## Calculated longitudinal speed of sound and formation energy for crystals with the zinc-blende structure

The longitudinal speed of sound and formation energy shown here for 14 crystals with the zinc-blende structure come from PBEsol calculations run in VASP 6.6.1.

<table>
<tr><th>crystal</th><th>longitudinal speed of sound (km/s)</th><th>formation energy (eV/atom)</th></tr>
<tr><td>FeN</td><td>8.0</td><td>−0.3004</td></tr>
<tr><td>CoN</td><td>7.3</td><td>−0.0634</td></tr>
<tr><td>NbC</td><td>7.0</td><td>0.0267</td></tr>
<tr><td>NiS</td><td>5.5</td><td>−0.4021</td></tr>
<tr><td>TaC</td><td>5.5</td><td>−0.0557</td></tr>
<tr><td>HfN</td><td>5.4</td><td>−1.6184</td></tr>
<tr><td>CdS</td><td>4.2</td><td>−0.6197</td></tr>
<tr><td>CuCl</td><td>4.2</td><td>−0.4162</td></tr>
<tr><td>CuSe</td><td>4.0</td><td>−0.1074</td></tr>
<tr><td>HgS</td><td>3.3</td><td>−0.1756</td></tr>
<tr><td>HgSe</td><td>3.0</td><td>−0.1994</td></tr>
<tr><td>InBi</td><td>2.8</td><td>0.0555</td></tr>
<tr><td>HgTe</td><td>2.8</td><td>−0.1452</td></tr>
<tr><td>LiI</td><td>2.5</td><td>−1.3664</td></tr>
</table>

With 0.0555 eV/atom, InBi has the highest formation energy listed, while HfN has the lowest at −1.6184 eV/atom. In these data, longitudinal speed of sound and formation energy do not appear to be related in any clear way. The longitudinal speed of sound of NiS is 5.5 km/s, close to the 5.4 km/s of HfN, yet the formation energy is −0.4021 eV/atom against −1.6184 eV/atom. The series HgS −0.1756 eV/atom, HgSe −0.1994 eV/atom, HgTe −0.1452 eV/atom changes one element down a group, yet the formation energy does not move steadily either way.